# Table of electron affinity, ionisation energy and minimum direct gap for films with (010) faces

The following table holds calculated electron affinity, ionisation energy and minimum direct gap for 10 films with (010) faces. We run all calculations with PW91 in Quantum ESPRESSO. We relax the crystal structures with PBEsol before these calculations.

| crystal | crystal structure | film | electron affinity (eV) | ionisation energy (eV) | minimum direct gap (eV) |
|---|---|---|---|---|---|
| HfSnO4(010) | – | 7 Å, O at the surface | 5.42 | 7.75 | 2.356 |
| Hf3Sn3Se4O8(010) | – | 7 Å, Se at the surface | 5.22 | 5.80 | 0.963 |
| RbHfAgTe3(010) | P2_1/m | 12.5 Å | 3.72 | 4.71 | 0.994 |
| Ta2O5(010) | Cmmm | 6.5 Å | 3.65 | 5.65 | 3.031 |
| AlBN2(010) | Pmc2_1 | 5.0 Å | 3.31 | 5.19 | 1.904 |
| ZrSiN2F2(010) | – | 7 Å, F at the surface | 3.22 | 5.97 | 2.753 |
| Zr3Si3N6Cl2F4(010) | – | 7 Å, Cl at the surface | 3.16 | 5.93 | 2.853 |
| Zr3Si3H2N6F4(010) | – | 7 Å, H at the surface | 3.11 | 5.61 | 2.591 |
| Zr3Si3Br2N6F4(010) | – | 7 Å, Br at the surface | 3.02 | 5.83 | 2.869 |
| RbC2N3(010) | Pbcm | 9.8 Å | 1.76 | 6.23 | 4.467 |

- As a rule, where the electron affinity is larger, the minimum direct gap is smaller.
- Compare Ta2O5(010) with Zr3Si3H2N6F4(010): Ta2O5(010) has the larger electron affinity, 3.65 eV against 3.11 eV, while its minimum direct gap of 3.031 eV is larger than the 2.591 eV of Zr3Si3H2N6F4(010).
- RbHfAgTe3(010) and Ta2O5(010) show that a similar electron affinity (3.72 eV and 3.65 eV) can go with clearly different minimum direct gaps (0.994 eV and 3.031 eV).